Computed values of net spin moment per atom, work function and density of states near the Fermi level for films that contain molybdenum

Values of net spin moment per atom, work function and density of states near the Fermi level are given for 8 films that contain molybdenum. All were obtained from PBEsol calculations performed with GPAW 26.7.0.

| crystal | crystal structure | film | net moment per atom (μB) | work function (eV) | DOS within 0.2 eV of the Fermi level (states/eV per atom) |
|---|---|---|---|---|---|
| GaMo4S8(001) | F-43m | 14.5 Å | 0.025 | 5.046 | 0.5 |
| CoMoSi(110) | half-Heusler | 5.8 Å | 0.000 | 4.813 | 0.6 |
| Nb2Mo3Si10(100) | – | 8 Å, Nb at the surface | 0.051 | 4.699 | 0.6 |
| Fe2MoB4(001) | Immm | 6.3 Å | 0.453 | 4.656 | 0.6 |
| Fe3Mo(0001) | P6_3/mmc | 4.0 Å | 0.153 | 5.015 | 1.5 |
| MnMo(010) | Cmmm | 12.7 Å | 0.664 | 4.681 | 1.1 |
| FeMo(010) | Cmme | 4.2 Å | 1.105 | 4.625 | 1.1 |
| FeMoSi2(001) | – | 9 Å, Mo at the surface | 0.347 | 3.920 | 0.9 |

The work function ranges from 3.920 eV for FeMoSi2(001) to 5.046 eV for GaMo4S8(001). Crystals with a larger work function generally have a smaller net spin moment per atom.

MnMo(010) and FeMoSi2(001) are one exception. MnMo(010) has the larger work function of the two, 4.681 eV compared with 3.920 eV, while its net spin moment per atom, 0.664 μB, is larger than that of FeMoSi2(001), 0.347 μB. Among the crystals, the 3 that contain silicon average 4.477 eV in work function, against 4.805 eV for the remainder.